The table contains 7 point defects in crystals that contain oxygen. For each crystal it shows the maximum atomic spin moment and maximum gap near the Fermi level, calculated with PBEsol+D3(BJ) in VASP 6.6.1. The crystal structures were relaxed beforehand with a different method, PBEsol.

```
crystal     crystal structure                                                            defect  max. spin moment of an atom (μB)  max. gap near the Fermi level (eV)
GeO2                     Pnnm  N-doped, −1% biaxial strain in the (100) plane, cell of 24 atoms                             0.557                                 0.9
Rb2IBrO6                  R3m                                                           16.7% N                             0.545                                 2.1
Al2Cd3SnO8                 Cm                        Al vacancy (site 2 of 2), cell of 27 atoms                             0.444                                 0.8
ZnIn4CdO8               F-43m                                         N-doped, cell of 28 atoms                             0.413                                 0.5
Al2GaInO6                  Cm                                        Pb-doped, cell of 40 atoms                             0.236                                 1.4
ZnO                  P4_2/mnm                                         P-doped, cell of 32 atoms                             0.229                                 0.3
La2O3                    C2/m                 25% Ba, −4.5% biaxial strain in the (11-20) plane                             0.227                                 3.4
```

Among these crystals, the maximum atomic spin moment ranges from 0.227 μB for La2O3 with 25% Ba to 0.557 μB for N-doped GeO2. The maximum gap near the Fermi level does not follow the maximum atomic spin moment in any clear way for these crystals. For P-doped ZnO and La2O3 with 25% Ba, the maximum atomic spin moment is 0.229 μB and 0.227 μB, respectively, which is nearly the same. The maximum gap near the Fermi level is 0.3 eV and 3.4 eV, which is clearly different.